For 12 point defects in crystals that contain lithium, the maximum shift of a host atom and outward shift of the neighbours were computed with PET-OMat-S+D3(BJ), using UPET 0.3.1. The results are given in the table.

```
crystal,crystal structure,defect,max. shift of a host atom (Å),mean outward shift of neighbours (Å)
Li5BrCl4,I4/mmm,"Br-on-Cl antisite (site 1 of 2), cell of 50 atoms",0.12,0.08
LiRuBi2O6,R3,"Bi vacancy (site 1 of 2), cell of 29 atoms",0.68,0.24
Na3Li3I2Cl4,P2/m,"Cl vacancy (site 2 of 2), cell of 23 atoms",0.22,0.05
Li2S,Immm,"Li-on-S antisite, +3.6% biaxial strain in the (110) plane, cell of 24 atoms",0.22,0.20
LiNbS2,P6_3/mmc,"Li-on-Nb antisite, cell of 32 atoms",0.09,-0.01
Li5CuSO2,P4/mmm,"S-on-Cu antisite, cell of 36 atoms",0.14,0.14
LiMgAs,half-Heusler,"Mg-on-Li antisite, cell of 24 atoms",0.06,0.00
Li2AlFeO4,Pmn2_1,"Fe-on-Al antisite, cell of 32 atoms",0.13,0.11
Li3Sb,P6_3/mmc,"Li vacancy (9-fold site), +2.4% biaxial strain in the (0001) plane, cell of 23 atoms",0.14,-0.09
Li2GeTeO6,R3,"Te vacancy, cell of 39 atoms",0.43,0.18
Li3AlGa2O6,C2/m,"Al-on-Ga antisite, cell of 36 atoms",0.07,-0.07
LiH2BrO,Cmcm,"Li vacancy (2-fold site), cell of 39 atoms",0.20,0.15
```

The outward shift of the neighbours ranges from −0.09 Å for the Li vacancy in Li3Sb to 0.24 Å for the Bi vacancy in LiRuBi2O6. Crystals with a larger maximum shift of a host atom mostly have a larger outward shift of the neighbours as well, though this is a tendency and not a strict rule. The Cl vacancy in Na3Li3I2Cl4 and the S-on-Cu antisite in Li5CuSO2 go against this trend. The Cl vacancy in Na3Li3I2Cl4 has the larger maximum shift of a host atom of the two (0.22 Å against 0.14 Å), yet its outward shift of the neighbours (0.05 Å) is smaller than that of the S-on-Cu antisite in Li5CuSO2 (0.14 Å).